I ran PBE calculations in SIESTA for 11 crystals of the CdI2 type, and the table collects their Fermi velocity and density of states near the Fermi level. I took the mean atomic mass straight from the formula, not from the calculations.

```
crystal,mean Fermi velocity (×10⁵ m/s),DOS within 0.2 eV of the Fermi level (states/eV per atom),mean atomic mass (u)
PtBi2,8.43,0.6,204.35
Pt2Ru,4.02,1.3,163.74
IrTe2,4.93,0.7,149.14
Pd2Pt,2.89,2.0,135.97
Rh2Ir,5.16,1.2,132.68
PtRu2,4.96,1.1,132.41
Co2Ir,3.12,1.3,103.36
Co2Ru,3.14,1.5,72.98
CoCu2,4.03,0.8,62.01
ZnAl2,13.23,0.3,39.78
Mg2Co,3.57,0.7,35.85
```

Of all entries, ZnAl2 has the highest Fermi velocity, at 13.23 ×10⁵ m/s, and Pd2Pt has the lowest, at 2.89 ×10⁵ m/s. I see a general tendency for a higher density of states near the Fermi level to go with a lower Fermi velocity. One exception is Rh2Ir: its density of states near the Fermi level is higher than that of Mg2Co (1.2 states/eV per atom against 0.7 states/eV per atom), yet its Fermi velocity is higher (5.16 ×10⁵ m/s against 3.57 ×10⁵ m/s). The 4 crystals that contain cobalt have a mean Fermi velocity of 3.46 ×10⁵ m/s. The others average 6.23 ×10⁵ m/s.